The following table collects the calculated volume per atom, elastic constant C13 and longitudinal speed of sound of 10 crystals of space group I-42d. The calculations were carried out in UPET 0.3.1 at the PET-MAD-S 1.6 level.

```
crystal  volume per atom (Å³)  C13 (GPa)  longitudinal speed of sound (km/s)
AgBO2                    9.22        154                               6.806
Ge2SnN4                 12.45        141                               6.782
ZnSnAs2                 25.31         44                               4.298
LiGaSe2                 23.41         32                               3.863
CdPbP2                  27.01         47                               3.840
GaCuTe2                 27.42         42                               3.774
GaAgSe2                 24.87         45                               3.686
ScCuTe2                 30.34         45                               3.397
TlAgS2                  25.67         49                               3.382
TlAgSe2                 29.05         43                               3.031
```

Of all crystals listed, AgBO2 has the highest longitudinal speed of sound (6.806 km/s) and TlAgSe2 the lowest (3.031 km/s). The longitudinal speed of sound and the volume per atom tend to move in opposite directions across the table. A counterexample is provided by CdPbP2 and GaAgSe2. The longitudinal speed of sound is 3.840 km/s for CdPbP2 and 3.686 km/s for GaAgSe2, so that of CdPbP2 is higher. The volume per atom is 27.01 Å³ for CdPbP2 and 24.87 Å³ for GaAgSe2, so that of CdPbP2 is larger.